For 9 crystals of space group Immm, we report the longitudinal speed of sound and shear modulus as obtained from calculations with PET-OMat-S, run in UPET. The column with the mean atomic mass is taken from the formula of each crystal rather than from the calculations.

| crystal | longitudinal speed of sound (km/s) | shear modulus (GPa) | mean atomic mass (u) |
|---|---|---|---|
| Hf3Ti3Cr2N8 | 6.8 | 127.02 | 56 |
| Co2Ni3Si10 | 6.6 | 48.81 | 38 |
| Hf3VO8 | 6.4 | 97.62 | 60 |
| TaNbSi2 | 5.6 | 76.59 | 83 |
| CoPd2Si6 | 5.4 | 18.33 | 49 |
| Hf2InN3 | 5.1 | 91.80 | 86 |
| Pt2Os | 4.6 | 120.17 | 193 |
| AgW3 | 4.5 | 74.24 | 165 |
| NiAg2 | 4.0 | 31.86 | 91 |

The longitudinal speed of sound is highest for Hf3Ti3Cr2N8, with 6.8 km/s, and lowest for NiAg2, with 4.0 km/s. A higher mean atomic mass mostly goes together with a lower longitudinal speed of sound in this set, with some exceptions. Set against CoPd2Si6, Hf3VO8 breaks the pattern: with 60 u its mean atomic mass is higher than the 49 u of CoPd2Si6, but with 6.4 km/s its longitudinal speed of sound is higher than the 5.4 km/s of CoPd2Si6. For the 3 crystals that contain hafnium, the mean longitudinal speed of sound comes to 6.1 km/s, against 5.1 km/s for the other entries.